Listed here are the formation energy, volume per atom and density of 9 crystals of four elements. All values were obtained from PBE+D3(BJ) calculations run in ABINIT 10.8.3.

| crystal | structure | formation energy (eV/atom) | volume per atom (Å³) | density (g/cm³) |
|---|---|---|---|---|
| InSbTeSe2 | R3m | -0.294 | 27.309 | 6.350 |
| SbAsTe2S | R3m | -0.147 | 26.520 | 6.060 |
| Bi4Br3ClO4 | I4mm | -1.290 | 20.516 | 7.926 |
| CdPbSeS | P-6m2 | -0.354 | 32.353 | 5.526 |
| In4TeSe2S | P3m1 | -0.434 | 29.960 | 5.382 |
| Bi4BrCl3O4 | I4mm | -1.334 | 19.347 | 7.769 |
| Al4TeSeS2 | P3m1 | -0.644 | 24.252 | 3.240 |
| KAlAgF5 | Pmmm | -2.715 | 15.466 | 3.609 |
| Bi2BrClO2 | Imma | -1.310 | 19.980 | 7.831 |

When density is compared with volume per atom, no clear pattern is found for these crystals. For reference, density equals mean atomic mass over volume per atom. If u and Å³ are used, a factor of 1.6605 gives the result in g/cm³. The 3 crystals that contain chlorine have a mean density of 7.842 g/cm³. For the remaining crystals it is 5.028 g/cm³. The lowest density is obtained for Al4TeSeS2 (3.240 g/cm³) and the highest density for Bi4Br3ClO4 (7.926 g/cm³).